**Tabulated mean nearest-neighbour distance and formation energy of crystals that contain caesium**

Calculations with r2SCAN in VASP 6.6.1 provided the mean nearest-neighbour distance and formation energy of 11 crystals that contain caesium, which are listed in the table below.

```
crystal       structure  mean nearest-neighbour distance (Å)  formation energy (eV/atom)
CsRbI2            P-3m1                                 3.77                     -1.8482
Cs2InAuI6        P4/mmm                                 3.16                     -1.0986
Cs3SbAsI9          P3m1                                 3.16                     -1.1402
CsPb4As3         P4/mmm                                 3.13                     -0.1542
CsScPBr             R3m                                 2.92                     -1.4709
Cs2Cd2Br3Cl3       R-3m                                 2.91                     -1.6699
CsRbPdBr5Cl        Imm2                                 2.73                     -1.3138
Cs4PdPtC4         P-3m1                                 2.24                     -0.1639
CsNb2InO7        P4/mmm                                 2.09                     -2.3831
CsScNb2O7        P4/mmm                                 2.08                     -2.8718
CsBrO3              R3m                                 1.98                     -0.7571
```

The mean nearest-neighbour distance and the formation energy show no clear relation in this table. The mean formation energy is -2.0040 eV/atom among the 3 crystals that contain oxygen and -1.1075 eV/atom among the others.